### Results for crystals of three elements: densities of states near the Fermi level

The following 13 crystals of three elements were calculated with rSCAN. The program was VASP. The table shows their densities of states near the Fermi level. The crystal structures had been relaxed beforehand with PBE. The column for mean atomic mass is taken from the formula alone, not from the calculations.

```
crystal    structure  mean atomic mass (u)  DOS within 0.2 eV of the Fermi level (states/eV per atom)
Hf6BiSb        P-6m2                   175                                                        1.2
Cd2BiCl         R-3m                   117                                                        0.3
Pt4Si3Ge          Pm                   117                                                        0.2
ScTaMo4        F-43m                   102                                                        0.5
Si2Bi2O       I4/mmm                    98                                                        0.3
SiGe3Sn6         R3m                    96                                                        0.1
CoNi2Pt         P4mm                    93                                                        1.1
ScAgSe2       P4/mmm                    78                                                        0.3
MnNi6Pt       P4/mmm                    75                                                        1.0
Fe3Mo3Ge2       Pmmm                    75                                                        0.6
Ge2SnC2          R3m                    58                                                        0.3
Al5Co2Rh3       C2/m                    56                                                        0.3
AuB3P3            Pm                    46                                                        0.2
```

The table gives no sign of a clear link between the density of states near the Fermi level and the mean atomic mass. The mean density of states near the Fermi level is 0.2 states/eV per atom among the 3 crystals that contain silicon. It is 0.6 states/eV per atom among all other entries.